### Band gap and electron affinity of films with (110) faces

Let us work through a set of 8 films with (110) faces. Their band gap and electron affinity were calculated with GPAW at the RPBE+D3 level and are listed below. The structures used here were relaxed beforehand with PBEsol.

\begin{tabular}{lrrrr}
\hline
crystal & crystal structure & film & band gap (eV) & electron affinity (eV) \\
\hline
BaTe(110) & rock salt & 19.7 Å & 1.35 & 2.505 \\
AlSb(110) & zinc blende & 10.9 Å & 0.54 & 4.049 \\
Rb3I2Br(110) & P4/mmm & 9.1 Å & 3.39 & 1.544 \\
MgO(110) & rock salt & 13.4 Å & 2.17 & 2.332 \\
In2SbP(110) & – & 8 Å, Sb at the surface & 0.57 & 3.569 \\
SiO2(110) & I-42d & 5.3 Å & 4.46 & 2.604 \\
InP(110) & – & 8 Å, P at the surface & 1.40 & 3.764 \\
InAs(110) & zinc blende & 8.6 Å & 0.94 & 3.883 \\
\hline
\end{tabular}

The electron affinity ranges from 1.544 eV for Rb3I2Br(110) up to 4.049 eV for AlSb(110). Comparing the columns, crystals with a larger electron affinity mostly have a smaller band gap. An exception appears with SiO2(110) and MgO(110). Although SiO2(110) has the larger electron affinity (2.604 eV against 2.332 eV), its band gap of 4.46 eV is larger than the 2.17 eV of MgO(110). Splitting the table helps here. The 3 crystals that contain indium average 3.739 eV in electron affinity, while the rest average 2.607 eV.